The formation energy and density of crystals of four elements

This table gives calculated formation energy and density for 8 crystals of four elements. The method is PBE+D3, and the program is CP2K 2026.2.

```
crystal      structure  formation energy (eV/atom)  density (g/cm³)
In4Te2SeS         P3m1                      −0.497            5.258
Si2GeSnS8         Pmmm                      −0.239            3.527
Al2In4As3P3       Pmm2                      −0.353            4.512
LiGaSeS             Cm                      −0.960            3.647
AlGa2InSe6          Cm                      −0.540            5.243
Mg2CdAsP         P-4m2                      −0.364            4.236
GaIn5Sb5As          Cm                      −0.135            5.458
Ba2In2HgO6        R-3m                      −1.433            6.032
```

In this table, the formation energy and the density show no clear relation. The density ranges from 3.527 g/cm³ for Si2GeSnS8 to 6.032 g/cm³ for Ba2In2HgO6. The 5 crystals that contain indium have a mean density of 5.301 g/cm³, the others one of 3.803 g/cm³.